## Calculated effective electron mass, mean nearest-neighbour distance and density of crystals that contain tin

Listed here are 6 crystals that contain tin together with their effective electron mass, mean nearest-neighbour distance and density, which were computed with rev-vdW-DF2 using CP2K. Unlike the other columns, the mean atomic mass is derived from the formula rather than calculated.

| crystal | structure | mean atomic mass (u) | electron mass (mₑ) | mean nearest-neighbour distance (Å) | density (g/cm³) |
|---|---|---|---|---|---|
| GeSnSe2 | Pmn2_1 | 87 | 0.3 | 2.712 | 5.423 |
| ScGeSnSbSe5 | P3m1 | 84 | 0.6 | 2.808 | 5.376 |
| SnSeS | P3m1 | 77 | 0.3 | 2.691 | 5.079 |
| Zr4Hf3SnS16 | C2/m | 64 | 0.5 | 2.547 | 4.789 |
| GeSnS4 | I4_1/a | 53 | 0.2 | 2.300 | 3.642 |
| SrSnO3 | Imma | 51 | 0.3 | 2.180 | 6.065 |

There is a general tendency for the mean nearest-neighbour distance to be larger in crystals whose mean atomic mass is higher. This is not without exceptions. GeSnSe2, whose mean atomic mass of 87 u is higher than that of ScGeSnSbSe5 (84 u), has a mean nearest-neighbour distance of 2.712 Å, which is smaller than the 2.808 Å of ScGeSnSbSe5. The mean nearest-neighbour distance ranges from 2.180 Å for SrSnO3 up to 2.808 Å for ScGeSnSbSe5.